## Outward shift of the neighbours and maximum shift of a host atom computed for point defects in crystals that contain zinc

Calculations with PBEsol in VASP 6.6.1 gave the outward shift of the neighbours and maximum shift of a host atom of the 11 point defects in crystals that contain zinc listed here.

| crystal | crystal structure | defect | mean outward shift of neighbours (Å) | max. shift of a host atom (Å) |
|---|---|---|---|---|
| Zn2CdO3 | Cm | Cd-on-Zn antisite (site 2 of 4), cell of 36 atoms | 0.189 | 0.2 |
| Zn2Al3InO8 | Cm | Al vacancy (site 3 of 3), cell of 27 atoms | 0.147 | 0.3 |
| Zn2Cd2SeS3 | P3m1 | Cd-on-Zn antisite (next to 4 S), cell of 32 atoms | 0.139 | 0.2 |
| MgZnCd2S4 | P3m1 | Cd-on-Zn antisite, +0.5% biaxial strain in the (0001) plane, cell of 32 atoms | 0.138 | 0.2 |
| InGaZnO4 | R3m | In-on-Ga antisite, cell of 28 atoms | 0.128 | 0.2 |
| ZrZn4As2P2 | P4/mmm | P-on-Zn antisite, cell of 36 atoms | 0.022 | 1.9 |
| Zn11Ir2 | I-43m | Zn-on-Ir antisite, cell of 26 atoms | 0.016 | 0.1 |
| RbZn4As3 | P4/mmm | Zn-on-As antisite (4-fold site), cell of 32 atoms | 0.009 | 0.2 |
| ZnS | R3m | Zn vacancy (site 6 of 7), cell of 41 atoms | -0.086 | 0.1 |
| Zn3Cd2Te4Se | R3m | Zn-on-Cd antisite (next to 3 Se and 1 Te), cell of 30 atoms | -0.147 | 0.2 |
| Zn5CdO6 | R3 | O vacancy (site 2 of 4), cell of 23 atoms | -0.189 | 0.5 |

Of the crystals listed, the Cd-on-Zn antisite in Zn2CdO3 had the largest outward shift of the neighbours, 0.189 Å, and the O vacancy in Zn5CdO6 had the smallest outward shift of the neighbours, -0.189 Å. Between the maximum shift of a host atom and the outward shift of the neighbours, the table revealed no consistent tendency.